Calculations with PBE, run in VASP, supply the volume per atom and density of the 12 crystals that contain selenium in the table. The calculations play no part in the mean atomic mass, which the formula already gives.

| crystal | structure | mean atomic mass (u) | volume per atom (Å³) | density (g/cm³) |
|---|---|---|---|---|
| HfPdSe2 | P-4m2 | 110.71 | 25.5 | 7.210 |
| Nb2PdSe4 | C2/m | 86.87 | 20.2 | 7.128 |
| Zn4SeO3 | P3m1 | 48.56 | 14.8 | 5.448 |
| AsSe2 | R-3m | 77.62 | 24.5 | 5.270 |
| Ti2SiSe2 | I4/mmm | 56.35 | 19.0 | 4.922 |
| MgGeSe2 | P4/mmm | 63.72 | 21.8 | 4.856 |
| NbGaSe3 | P6/mmm | 79.91 | 28.6 | 4.633 |
| MgCd2SeS2 | P-6m2 | 65.37 | 25.9 | 4.195 |
| CdCo2Se3 | P6/mmm | 77.86 | 31.3 | 4.132 |
| KPd2Se2I | P4mm | 89.46 | 36.7 | 4.052 |
| GaBiSe4 | P4mm | 99.10 | 41.1 | 4.002 |
| TeSe3 | ReO3 type | 91.13 | 38.8 | 3.897 |

A higher density usually goes with a smaller volume per atom, although the trend is not strict. HfPdSe2 and Ti2SiSe2 run against this trend: HfPdSe2 has the higher density (7.210 g/cm³ against 4.922 g/cm³), yet its volume per atom is larger, 25.5 Å³ against 19.0 Å³. The mean atomic mass explains why HfPdSe2 is denser than Ti2SiSe2 although its atoms take up more room: 110.71 u for HfPdSe2, against 56.35 u for Ti2SiSe2. At the top of the range in volume per atom stands GaBiSe4 with 41.1 Å³. At the bottom stands Zn4SeO3 with 14.8 Å³.

PBE usually gives volumes slightly larger than measured, and so densities slightly too low.